Listed below are 15 crystals of four elements together with their estimated Vickers hardness and Poisson's ratio. These quantities were computed at the PBE level, and CP2K was used for all calculations.

```
crystal             estimated Vickers hardness (GPa)  Poisson's ratio
GaInAsN (P3m1)                                  3.21            0.355
In4Sb2AsP (P3m1)                                3.15            0.291
AlIn3Sb2P2 (R3m)                                3.51            0.290
GaIn2As2P (Imm2)                                4.34            0.278
AlIn2AsP2 (P3m1)                                5.00            0.271
AlInSbP (R3m)                                   4.39            0.266
Al2InSbP2 (P3m1)                                5.14            0.264
GaIn2AsP2 (Imm2)                                5.12            0.262
GaInSbAs (R3m)                                  3.98            0.260
AlGaIn2Sb4 (Cm)                                 3.35            0.260
Al2In2Sb3As (Cmm2)                              3.79            0.260
Al3In2SbAs4 (Cm)                                4.77            0.259
Al6SbAs3P2 (P31m)                               5.99            0.256
InBSbP (R3m)                                    6.67            0.234
Ga4SbAs2P (I-42m)                               5.87            0.227
```

The Poisson's ratio ranges from 0.227 for Ga4SbAs2P to 0.355 for GaInAsN. A tendency for the Poisson's ratio to be lower in crystals whose estimated Vickers hardness is higher can be seen in the table. Contrary to this tendency, AlIn2AsP2 has a higher estimated Vickers hardness than AlGaIn2Sb4 (5.00 GPa against 3.35 GPa), while its Poisson's ratio is higher (0.271 against 0.260). Likewise, AlInSbP has a higher estimated Vickers hardness than Al2In2Sb3As (4.39 GPa and 3.79 GPa, respectively), yet the Poisson's ratio of AlInSbP is higher (0.266 compared with 0.260). Averaged over the 11 crystals that contain antimony, the Poisson's ratio is 0.261. For the rest of the table, the average is 0.291. Calculations of this kind do not establish whether all of these crystals can be made, and some of them exist only on paper.